The minimum direct gaps of crystals that contain aluminium

Calculated with r2SCANh in the unnamed code, the minimum direct gaps of 16 crystals that contain aluminium are set out below. Each structure had first been relaxed with PBE. The mean atomic mass requires no calculation, being determined by the formula.

```
crystal         structure  mean atomic mass (u)  minimum direct gap (eV)
LuSc3Al2Ga2O12         R3                 34.76                     5.97
TaAlO4             Cmc2_1                 45.32                     4.67
ScAlN2               R-3m                 24.99                     3.80
AlGaIn2O6              R3                 42.23                     3.56
AlInCu2O4           P-3m1                 41.61                     2.69
GaAlP2                 Cm                 39.66                     2.46
Sc3AlN4              C2/m                 27.23                     2.42
AlInCu2S4           P-3m1                 49.64                     2.24
GaAlAs2                Cm                 61.64                     1.75
AlInCu2Se4          P-3m1                 73.10                     1.73
Sc2AlN3            I4/mmm                 26.49                     1.46
Ti2AlPt2P             R3m                 90.64                     1.42
AlIn3As2P2           Amm2                 72.90                     1.33
Ti2AlPd2P             R3m                 61.09                     1.12
GaAlSb2                Cm                 85.06                     1.03
AlIn3Sb2P2           Amm2                 84.61                     0.67
```

The values of minimum direct gap span the interval between AlIn3Sb2P2, with 0.67 eV, and LuSc3Al2Ga2O12, with 5.97 eV. On the whole, a larger minimum direct gap goes with a lower mean atomic mass. One departure from the tendency involves TaAlO4 and Sc2AlN3. Although TaAlO4 has the larger minimum direct gap of the two, at 4.67 eV against 1.46 eV, its mean atomic mass of 45.32 u is higher than the 26.49 u of Sc2AlN3. Averaged over the 4 crystals that contain oxygen, the minimum direct gap is 4.22 eV. For the others the mean is 1.79 eV. In the series AlInCu2O4 2.69 eV, AlInCu2S4 2.24 eV, AlInCu2Se4 1.73 eV, the minimum direct gap falls at each step down the group.